**C-axis lattice thermal conductivity at 300 K and longitudinal speed of sound of crystals that contain scandium**

Listed below are c-axis lattice thermal conductivity at 300 K and longitudinal speed of sound of 6 crystals that contain scandium. All values were calculated with PET-MAD-S 1.6 using UPET 0.3.1.

| crystal | structure | c-axis lattice thermal conductivity at 300 K (W/(m K)) | longitudinal speed of sound (km/s) |
|---|---|---|---|
| ScAlAs2 | P3m1 | 4.45 | 4.7 |
| ScBS3 | R-3c | 5.65 | 6.9 |
| Y2ScInN4 | R-3m | 6.22 | 7.1 |
| Sc3AlN4 | R-3m | 19.35 | 10.0 |
| ScAl2GaN4 | P-42m | 78.15 | 8.7 |
| ScN | P6_3/mmc | 119.09 | 8.2 |

The longitudinal speed of sound is highest for Sc3AlN4 and lowest for ScAlAs2. Crystals with a higher longitudinal speed of sound mostly have a higher c-axis lattice thermal conductivity at 300 K as well. Sc3AlN4 and ScN go against this tendency. The longitudinal speed of sound of Sc3AlN4 is 10.0 km/s and that of ScN is 8.2 km/s, but the c-axis lattice thermal conductivity at 300 K of Sc3AlN4, 19.35 W/(m K), is lower than that of ScN, 119.09 W/(m K).